Calculations with PBEsol in GPAW 26.7.0 were carried out for 16 films with (11-20) faces, and the resulting mean nearest-neighbour distance, electron affinity and ionisation energy are collected below.

| crystal | crystal structure | film | mean nearest-neighbour distance (Å) | electron affinity (eV) | ionisation energy (eV) |
|---|---|---|---|---|---|
| YAlN2(11-20) | R-3m | 4.8 Å | 2.057 | 2.923 | 3.26 |
| CaCd2As2(11-20) | P-3m1 | 8.7 Å | 2.721 | 3.825 | 4.25 |
| AlGaSbAs(11-20) | – | 8 Å, Sb at the surface | 2.477 | 4.162 | 4.60 |
| Si7C(11-20) | P3m1 | 7.3 Å | 2.148 | 4.538 | 4.95 |
| SiSnC2(11-20) | R3m | 6.6 Å | 1.902 | 4.611 | 5.05 |
| AlGa2As3(11-20) | P3m1 | 10.1 Å | 2.448 | 4.408 | 5.09 |
| InCuSeS(11-20) | P3m1 | 4.0 Å | 2.324 | 4.049 | 5.12 |
| AlGaInAs3(11-20) | P3m1 | 6.2 Å | 2.481 | 4.848 | 5.14 |
| BeSiP2(11-20) | – | 11 Å, P at the surface | 2.151 | 5.153 | 5.27 |
| K3Ag2Bi5S10(11-20) | – | 10 Å, Ag at the surface | 2.682 | 4.599 | 5.32 |
| InP(11-20) | wurtzite | 8.3 Å | 2.509 | 3.881 | 5.40 |
| InN(11-20) | wurtzite | 7.1 Å | 2.096 | 4.891 | 5.43 |
| Al3As2P(11-20) | P3m1 | 5.9 Å | 2.397 | 5.181 | 5.44 |
| Cd3TeSeS(11-20) | P3m1 | 8.7 Å | 2.565 | 4.198 | 5.58 |
| Zn2SeS(11-20) | R3m | 7.8 Å | 2.304 | 3.697 | 5.87 |
| MgZn3S4(11-20) | P3m1 | 3.8 Å | 2.259 | 3.213 | 6.42 |

The electron affinity is largest for Al3As2P(11-20), with 5.181 eV, and smallest for YAlN2(11-20), with 2.923 eV. No clear relation between the electron affinity and the ionisation energy is found in this table. A mean electron affinity of 4.767 eV is obtained for the 3 crystals that contain silicon, compared with 4.144 eV for the rest.